This table reports calculated formation energy, elastic constant C33, mean nearest-neighbour distance and longitudinal speed of sound for 18 crystals of space group R-3m. The calculations were made with PET-OMAD-S in UPET 0.3.1.

| crystal | formation energy (eV/atom) | C33 (GPa) | mean nearest-neighbour distance (Å) | longitudinal speed of sound (km/s) |
|---|---|---|---|---|
| AlB12C2 | -0.050 | 529 | 1.6741 | 12.806 |
| Ta2VMoC4 | -0.436 | 462 | 2.1593 | 6.797 |
| Hf4TaC5 | -0.975 | 428 | 2.2756 | 5.960 |
| Hf3Nb2CN4 | -1.546 | 409 | 2.2122 | 6.271 |
| ZrVN2 | -1.493 | 391 | 2.1340 | 7.966 |
| Hf2Mo3N5 | -0.922 | 389 | 2.1794 | 5.619 |
| Sc2AlIn2N5 | -0.973 | 386 | 2.2154 | 7.455 |
| Zr4NbN5 | -1.814 | 372 | 2.2496 | 7.518 |
| Al2CS | -0.446 | 363 | 2.2073 | 9.598 |
| ZrHf2TaN4 | -1.746 | 362 | 2.2208 | 5.879 |
| B6Bi | 0.157 | 314 | 1.8145 | 7.026 |
| Nb2WMo2 | -0.071 | 297 | 2.7321 | 5.281 |
| MgAg | -0.111 | 144 | 2.8710 | 3.929 |
| MgPb3S4 | -0.750 | 91 | 2.8304 | 3.695 |
| LiYSe2 | -1.728 | 70 | 2.8023 | 4.083 |
| KPb3 | -0.124 | 53 | 3.3429 | 1.864 |
| RbLuTe2 | -1.158 | 52 | 3.1746 | 2.827 |
| Ba2SbCl | -1.612 | 25 | 3.3739 | 2.938 |

At 12.806 km/s, the longitudinal speed of sound of AlB12C2 is the highest in the set. The lowest longitudinal speed of sound belongs to KPb3, with 1.864 km/s. A larger mean nearest-neighbour distance usually goes with a lower longitudinal speed of sound in this table. Zr4NbN5 does not fit this tendency: its mean nearest-neighbour distance is larger than that of Hf2Mo3N5 (2.2496 Å against 2.1794 Å), yet its longitudinal speed of sound is higher (7.518 km/s against 5.619 km/s).